**Computed ionisation energy and electron affinity of sheets that contain tin**

For 10 sheets that contain tin, LDA calculations in Quantum ESPRESSO yield the ionisation energy and electron affinity shown in the table. A prior r2SCAN relaxation fixes the structures used here.

\begin{tabular}{lrr}
\hline
crystal & ionisation energy (eV) & electron affinity (eV) \\
\hline
Pt2SnTe6 & 4.92 & 4.6 \\
ZrSn3S8 & 6.80 & 6.2 \\
ZrSnS4 & 6.75 & 6.6 \\
SnO & 5.70 & 2.7 \\
PtSnSe2S2 & 6.14 & 5.0 \\
PtSnS4 & 6.27 & 5.2 \\
PtSnSe4 & 5.67 & 4.9 \\
HfSn3S8 & 6.80 & 6.1 \\
GeSn2Se6 & 6.07 & 5.8 \\
Pt2SnS6 & 6.32 & 4.9 \\
\hline
\end{tabular}

ZrSnS4 has the largest electron affinity in the table, at 6.6 eV, and SnO the smallest, at 2.7 eV. In general, where the ionisation energy is higher, the electron affinity is larger too.

One exception is Pt2SnS6 compared with GeSn2Se6. Its ionisation energy is higher (6.32 eV against 6.07 eV), while its electron affinity is smaller (4.9 eV against 5.8 eV). Similar ionisation energies, 5.70 eV for SnO and 5.67 eV for PtSnSe4, go with distinct electron affinities, 2.7 eV and 4.9 eV.